Maximum zone-centre phonon frequency without LO shift, minimum optical phonon frequency and mean nearest-neighbour distance across crystals of three elements

Let's look at 10 crystals of three elements. We use UPET 0.3.1 with PET-OMat-S to calculate their maximum zone-centre phonon frequency without LO shift, minimum optical phonon frequency and mean nearest-neighbour distance, and the table sums them up. One column is not a calculated result: the mean atomic mass, which we read off the formula.

| crystal | mean atomic mass (u) | max. phonon at Γ, no LO shift (cm⁻¹) | min. optical phonon at Γ (cm⁻¹) | mean nearest-neighbour distance (Å) |
|---|---|---|---|---|
| Mn2Fe2N (Cmmm) | 47 | 642.82 | 75 | 1.90 |
| Mn4SnN4 (P-43m) | 44 | 610.40 | 67 | 1.97 |
| TiCr3O6 (R3) | 30 | 553.47 | 154 | 1.99 |
| CsCr2O6 (Fd-3m) | 37 | 520.21 | -415 | 2.00 |
| TiNb3N2 (Imm2) | 59 | 602.40 | 139 | 2.08 |
| Fe3PdB2 (Fmm2) | 49 | 479.14 | -164 | 2.21 |
| Mn2Co3Pt2 (I4/mmm) | 97 | 308.25 | 70 | 2.48 |
| BaNi2As2 (I4/mmm) | 81 | 229.99 | -49 | 2.58 |
| CoRu2Mo (P-6m2) | 89 | 233.24 | 104 | 2.60 |
| HfWTe8 (P422) | 138 | 171.26 | 64 | 2.87 |

If we scan the mean nearest-neighbour distance column, HfWTe8 comes out on top and Mn2Fe2N ends up at the bottom. The table shows a clear tendency. Crystals whose mean nearest-neighbour distance is larger mostly have a maximum zone-centre phonon frequency without LO shift that is lower. TiNb3N2 breaks this: its mean nearest-neighbour distance is 2.08 Å against 1.99 Å for TiCr3O6, so it has the larger mean nearest-neighbour distance, yet its maximum zone-centre phonon frequency without LO shift of 602.40 cm⁻¹ is higher than the 553.47 cm⁻¹ of TiCr3O6. Check the signs in the phonon table. A negative entry means the frequency is imaginary, and with an imaginary frequency the structure cannot stay stable in this form.